The following table holds the band gap, Debye temperature, formation energy and mean nearest-neighbour distance of 6 crystals that contain nitrogen. Each value was obtained from a vdW-DF-cx calculation in SIESTA 5.4.2.

```
crystal    structure  band gap (eV)  elastic Debye temperature (K)  formation energy (eV/atom)  mean nearest-neighbour distance (Å)
BN          wurtzite          5.234                         1895.1                       -1.60                               1.5691
InB3N4         P-43m          3.390                          885.4                       -0.56                               1.7141
ScInN2          R-3m          1.896                          594.6                       -1.22                               2.2736
Sc2AlInN4     P4/mmm          0.830                          746.8                       -1.48                               2.1165
HfWN2          P-6m2          0.000                          496.6                       -1.19                               2.1882
HfMoN2         P-6m2          0.000                          508.9                       -1.25                               2.1931
```

Crystals with a higher Debye temperature tend to have a larger band gap as well. Sc2AlInN4 and ScInN2 form an exception. The Debye temperature of Sc2AlInN4 (746.8 K) is higher than that of ScInN2 (594.6 K). Even so, the band gap of Sc2AlInN4 (0.830 eV) is smaller than that of ScInN2 (1.896 eV). The Debye temperature ranges from 496.6 K for HfWN2 to 1895.1 K for BN.